**Results for crystals of space group P3m1: volume per atom and formation energy**

Listed in the table are the volume per atom and formation energy of 13 crystals of space group P3m1, computed with rev-vdW-DF2 using the VASP 6.6.1 code. Unlike the other columns, the mean atomic mass needs no calculation of this kind, since it is fixed by the formula.

```
crystal       mean atomic mass (u)  volume per atom (Å³)  formation energy (eV/atom)
Cu2SnPbTe5                  121.22                27.438                     -0.0864
Ga8As3N5                     53.29                17.944                     -0.0040
CdPbSbCl                    119.20                30.824                     -0.1663
ZnGe2SnO5                    45.48                14.946                     -1.2732
GaB5PN5                      18.73                 9.299                     -0.3937
Ta3WTe6Se2                  137.52                25.284                     -0.3531
W4Te2Se3S3                  110.30                20.687                     -0.5329
Ta4Ge3Sn4C5                  92.29                18.450                      0.4099
Sc2AlB3N6                    19.45                10.605                     -0.6176
WMoTeSe3                    107.38                21.706                     -0.4897
Nb2Mo2Te5Se3                104.39                24.102                     -0.4873
SiSbCl                       61.77                25.330                     -0.0335
ScGa3B2N6                    29.98                10.700                     -0.1387
```

If you sort the table by mean atomic mass, you will find that a higher mean atomic mass generally means a larger volume per atom. One exception is worth pointing out: W4Te2Se3S3 has a higher mean atomic mass than SiSbCl (110.30 u against 61.77 u), but its volume per atom is smaller, 20.687 Å³ compared with 25.330 Å³. The mean volume per atom is 10.201 Å³ for the 3 crystals that contain boron and 22.671 Å³ for all other crystals in the table.